# Distance to the site's neighbours and change in volume per atom of zinc-doped crystals

The table below holds 16 zinc-doped crystals. Its columns give the distance to the site's neighbours and change in volume per atom. The values come from calculations with r2SCAN+rVV10 in the unnamed code.

<table>
<tr><th>crystal</th><th>crystal structure</th><th>defect</th><th>mean distance to neighbours (Å)</th><th>change in volume (%)</th></tr>
<tr><td>AlAgO2</td><td>Pna2_1</td><td>Zn-doped, cell of 32 atoms</td><td>1.935</td><td>0.649</td></tr>
<tr><td>GeBi2Te4</td><td>R-3m</td><td>Zn-doped, cell of 28 atoms</td><td>3.298</td><td>−1.814</td></tr>
<tr><td>Si</td><td>Cmcm</td><td>Zn-doped, cell of 60 atoms</td><td>2.436</td><td>0.011</td></tr>
<tr><td>SiGe</td><td>zinc blende</td><td>Zn-doped, cell of 54 atoms</td><td>2.407</td><td>0.155</td></tr>
<tr><td>InSe</td><td>P-6m2</td><td>Zn-doped, cell of 32 atoms</td><td>2.511</td><td>−2.027</td></tr>
<tr><td>Sc2Ge2Te5</td><td>P-3m1</td><td>Zn-doped, cell of 36 atoms</td><td>3.266</td><td>−0.013</td></tr>
<tr><td>Ca2Ga2O5</td><td>Ima2</td><td>Zn-doped, cell of 36 atoms</td><td>2.048</td><td>0.422</td></tr>
<tr><td>Ga3InN4</td><td>P6_3mc</td><td>Zn-doped, cell of 32 atoms</td><td>2.009</td><td>0.261</td></tr>
<tr><td>Ge</td><td>P6_3/mmc</td><td>Zn-doped, cell of 32 atoms</td><td>2.416</td><td>−0.151</td></tr>
<tr><td>GaAs</td><td>zinc blende</td><td>Zn-doped, cell of 32 atoms</td><td>2.423</td><td>−0.292</td></tr>
<tr><td>SrCuAs</td><td>P6_3/mmc</td><td>Zn-doped, cell of 24 atoms</td><td>2.464</td><td>0.961</td></tr>
<tr><td>CdTe</td><td>P3_121</td><td>Zn-doped, cell of 24 atoms</td><td>2.697</td><td>−1.562</td></tr>
<tr><td>AgInTe2</td><td>I-42d</td><td>Zn-doped, cell of 32 atoms</td><td>2.641</td><td>−1.850</td></tr>
<tr><td>Al6Ge5</td><td>R-3c</td><td>Zn-doped, cell of 44 atoms</td><td>2.589</td><td>−0.218</td></tr>
<tr><td>GaFe3</td><td>Cu3Au type</td><td>Zn-doped, cell of 32 atoms</td><td>2.561</td><td>0.008</td></tr>
<tr><td>BaYCuS3</td><td>Cmcm</td><td>Zn-doped, cell of 36 atoms</td><td>2.338</td><td>0.466</td></tr>
</table>

The change in volume per atom is largest for Zn-doped SrCuAs (0.961 %). It is smallest for Zn-doped InSe (−2.027 %). Look at the distance to the site's neighbours and the change in volume per atom side by side. Where the distance to the site's neighbours is larger, the change in volume per atom is mostly smaller. Zn-doped Sc2Ge2Te5 and Zn-doped InSe do not fit the tendency. Zn-doped Sc2Ge2Te5 has a larger distance to the site's neighbours (3.266 Å, against 2.511 Å for Zn-doped InSe). Its change in volume per atom is larger all the same (−0.013 %, against −2.027 %). We see the same break with Zn-doped SrCuAs and Zn-doped SiGe. For Zn-doped SrCuAs, the distance to the site's neighbours is 2.464 Å. For Zn-doped SiGe, it is 2.407 Å. So Zn-doped SrCuAs has the larger distance to the site's neighbours of the two. Still, its change in volume per atom is larger: 0.961 % for Zn-doped SrCuAs and 0.155 % for Zn-doped SiGe. Among the crystals that contain tellurium, 4 in all, the mean change in volume per atom is −1.310 %. Among the remaining ones it is 0.020 %. Zn-doped InSe and Zn-doped SrCuAs are a useful pair. They share nearly the same distance to the site's neighbours (2.511 Å and 2.464 Å). Yet their change in volume per atom is clearly different (−2.027 % and 0.961 %).